Calculated values for point defects in crystals that contain arsenic: substitution energy and distance to the site's neighbours

Each of the 8 point defects in crystals that contain arsenic in the table has been treated with PET-OMAD-S+D3(BJ) in UPET, and the substitution energy and distance to the site's neighbours given there are the results of these calculations.

| crystal | crystal structure | defect | substitution energy (eV) | mean distance to neighbours (Å) |
|---|---|---|---|---|
| Mg3AsP | Pmm2 | Ag-doped, cell of 30 atoms | 1.5 | 2.657 |
| Al4InAs2P3 | Imm2 | Ge-doped, cell of 30 atoms | 1.1 | 2.352 |
| GaIn2AsP2 | P3m1 | Cd-doped, cell of 24 atoms | 1.1 | 2.547 |
| InAs | zinc blende | Pb-doped, cell of 32 atoms | 1.1 | 2.710 |
| AlGa5As4P2 | Pmm2 | Si-doped, cell of 24 atoms | 0.7 | 2.318 |
| Al4Sb2AsP | P-42m | Mg-doped, cell of 32 atoms | 0.2 | 2.619 |
| AlAs | wurtzite | Te-doped, cell of 36 atoms | 0.2 | 2.655 |
| Al5In2Sb6As | Cm | Ga-doped, cell of 28 atoms | -0.1 | 2.619 |

The substitution energy gives little indication of the distance to the site's neighbours here. A mean distance to the site's neighbours of 2.499 Å holds for the 5 crystals that contain phosphorus, and one of 2.661 Å for all other entries.

Each defect is taken as neutral, and its energy is stated for atoms exchanged with the pure elements.